Band gap, electronic permittivity and birefringence across crystals of three elements

The table lists band gap, electronic permittivity and birefringence for 6 crystals of three elements. All values were calculated with PBEsol+U in VASP. The atomic positions and cells were first relaxed with r2SCAN.

```json
[
  {"crystal": "Na2WO4", "structure": "spinel", "band gap (eV)": 5.028, "electronic relative permittivity": 2.859, "birefringence, extraordinary less ordinary index": 0.00},
  {"crystal": "VGa3O7", "structure": "R3m", "band gap (eV)": 3.612, "electronic relative permittivity": 4.129, "birefringence, extraordinary less ordinary index": -0.01},
  {"crystal": "SrTiO3", "structure": "cubic perovskite", "band gap (eV)": 2.344, "electronic relative permittivity": 5.630, "birefringence, extraordinary less ordinary index": 0.00},
  {"crystal": "BaTiO3", "structure": "P4mm", "band gap (eV)": 2.165, "electronic relative permittivity": 5.697, "birefringence, extraordinary less ordinary index": -0.12},
  {"crystal": "CuPN2", "structure": "I-42d", "band gap (eV)": 2.377, "electronic relative permittivity": 5.961, "birefringence, extraordinary less ordinary index": -0.02},
  {"crystal": "ZnBeTe2", "structure": "P-4m2", "band gap (eV)": 1.772, "electronic relative permittivity": 8.031, "birefringence, extraordinary less ordinary index": 0.01}
]
```

The birefringence ranges from -0.12 for BaTiO3 to 0.01 for ZnBeTe2. Birefringence does not tell us much about band gap here. There is no clear pattern.